This entry covers 9 films with (11-20) faces. Their band gap, surface energy and work function come from PBEsol calculations run in CP2K.

| crystal | crystal structure | film | band gap (eV) | surface energy (J/m²) | work function (eV) |
|---|---|---|---|---|---|
| TaInSe2(11-20) | P-6m2 | 6.8 Å | 0.00 | 0.94 | 4.3 |
| KPtS6I(11-20) | P312 | 9.2 Å | 0.00 | 0.15 | 5.0 |
| CoPdO2(11-20) | R-3m | 4.2 Å | 0.00 | 1.85 | 4.6 |
| PdTe(11-20) | NiAs type | 12.5 Å | 0.00 | 0.66 | 4.7 |
| ZrMoN2(11-20) | P-6m2 | 8.8 Å | 0.00 | 2.32 | 3.8 |
| Ti2AlC(11-20) | P6_3/mmc | 6.1 Å | 0.00 | 2.65 | 3.4 |
| CuAuSn2(11-20) | P-6m2 | 10.6 Å | 0.00 | 0.84 | 4.5 |
| MnSb(11-20) | NiAs type | 8.0 Å | 0.00 | 1.05 | 4.4 |
| CaAlSi(11-20) | P-6m2 | 10.5 Å | 0.00 | 1.10 | 4.2 |

The work function mostly falls as the surface energy rises. CoPdO2(11-20) and TaInSe2(11-20) go against this: CoPdO2(11-20) has a surface energy of 1.85 J/m² and TaInSe2(11-20) one of 0.94 J/m², but the work function is 4.6 eV for CoPdO2(11-20) and 4.3 eV for TaInSe2(11-20), so that of CoPdO2(11-20) is larger. Looking at the surface energy, KPtS6I(11-20) is at the low end of the table with 0.15 J/m² and Ti2AlC(11-20) at the high end with 2.65 J/m².